This table gathers calculated mean nearest-neighbour distance and density for 16 crystals of space group Amm2. The calculations were done in MACE 0.3.16 with MACE-MPA-0. Unlike the other columns, the mean atomic mass is not calculated here but taken from the formula.

\begin{tabular}{lrrr}
\hline
crystal & mean nearest-neighbour distance (Å) & mean atomic mass (u) & density (g/cm³) \\
\hline
HfGeO4 & 1.8026 & 53 & 3.7 \\
NaNbO3 & 2.0207 & 33 & 4.1 \\
CsNbO3 & 2.1079 & 55 & 4.5 \\
ZrHfAl4O10 & 1.8958 & 34 & 4.9 \\
Zr2TiMoSi8 & 2.5425 & 46 & 4.9 \\
KScRu2O6 & 2.0572 & 38 & 5.0 \\
In4SbAs2P & 2.6520 & 95 & 5.2 \\
MgZnSn4O10 & 2.0327 & 45 & 5.6 \\
Ga4AsN3 & 2.0333 & 49 & 5.7 \\
SiSn3C4 & 2.0435 & 54 & 6.0 \\
ZrTaSi4 & 2.5444 & 64 & 6.8 \\
HfGeO3 & 1.9735 & 60 & 7.0 \\
In4Au4SnSb3 & 2.9111 & 144 & 9.2 \\
Ni4Pt2Si3 & 2.3364 & 79 & 10.3 \\
NbW2CN2 & 2.1757 & 83 & 13.5 \\
Ta6CN5 & 2.0679 & 97 & 14.2 \\
\hline
\end{tabular}

The mean atomic mass and the mean nearest-neighbour distance mostly rise together here. The tendency does not hold everywhere. Compare HfGeO3 and Zr2TiMoSi8: the mean atomic mass is 60 u for HfGeO3 and 46 u for Zr2TiMoSi8, while the mean nearest-neighbour distance is 1.9735 Å for HfGeO3 and 2.5425 Å for Zr2TiMoSi8, so the mean nearest-neighbour distance of HfGeO3 is smaller. The tendency does not hold for HfGeO4 and KScRu2O6 either. The mean atomic mass is higher for HfGeO4 (53 u) than for KScRu2O6 (38 u), but the mean nearest-neighbour distance of HfGeO4 is smaller, 1.8026 Å as opposed to 2.0572 Å. The largest mean nearest-neighbour distance belongs to In4Au4SnSb3 (2.9111 Å). The smallest mean nearest-neighbour distance belongs to HfGeO4 (1.8026 Å).